Calculated volume per atom and formation energy of crystals of three elements

Below, 13 crystals of three elements are compared by their volume per atom and formation energy, each calculated with PET-MAD-S 1.6 as implemented in UPET.

| crystal | volume per atom (Å³) | formation energy (eV/atom) |
|---|---|---|
| Ge3SnTe4 (C2/m) | 28.099 | −0.073 |
| GaCuTe2 (R3m) | 27.597 | −0.304 |
| GeSn4C (Imm2) | 25.859 | 0.508 |
| CdSiP2 (P3m1) | 21.921 | −0.058 |
| AlWMo2 (Imm2) | 15.546 | −0.091 |
| SrCaF4 (Fd-3m) | 14.855 | −4.257 |
| GaIn3N4 (P-43m) | 14.438 | −0.223 |
| YTaC2 (R-3m) | 13.292 | −0.626 |
| Sc2InN3 (I4/mmm) | 11.762 | −1.444 |
| NaMgF3 (cubic perovskite) | 11.731 | −3.489 |
| Al2GaN3 (P3m1) | 10.738 | −1.320 |
| Ti2TaC3 (P-3m1) | 10.510 | −0.985 |
| NbVB4 (Immm) | 8.566 | −0.755 |

The volume per atom spans from 8.566 Å³ for NbVB4 up to 28.099 Å³ for Ge3SnTe4. There is a general trend for the formation energy to be higher where the volume per atom is larger. SrCaF4 does not fit this tendency: its volume per atom is larger than that of NbVB4 (14.855 Å³ against 8.566 Å³), yet its formation energy is lower (−4.257 eV/atom against −0.755 eV/atom). Sc2InN3 and NaMgF3 have nearly the same volume per atom (11.762 Å³ and 11.731 Å³), yet their formation energy values differ clearly, at −1.444 eV/atom and −3.489 eV/atom.